Below are 8 crystals of two elements. For each, the table gives shear modulus and mean nearest-neighbour distance, calculated with rVV10 in Quantum ESPRESSO.

```
crystal           shear modulus (GPa)  mean nearest-neighbour distance (Å)
GeS2 (P4_2/nmc)                 18.15                                2.273
BP (P-6m2)                      43.96                                1.861
LaIn (CsCl type)                20.57                                3.436
BN (wurtzite)                  375.34                                1.575
ScN (rock salt)                155.02                                2.264
Li3Bi (Fm-3m)                   20.66                                2.919
LaMg (CsCl type)                21.51                                3.429
MoSe2 (P6_3/mmc)                31.53                                2.568
```

In most cases, the shear modulus is lower when the mean nearest-neighbour distance is larger. This is a tendency, not a law. LaMg goes against this. Its mean nearest-neighbour distance is larger than that of GeS2, 3.429 Å against 2.273 Å. Yet its shear modulus is higher: 21.51 GPa against 18.15 GPa. The largest mean nearest-neighbour distance belongs to LaIn (3.436 Å). The smallest mean nearest-neighbour distance belongs to BN (1.575 Å).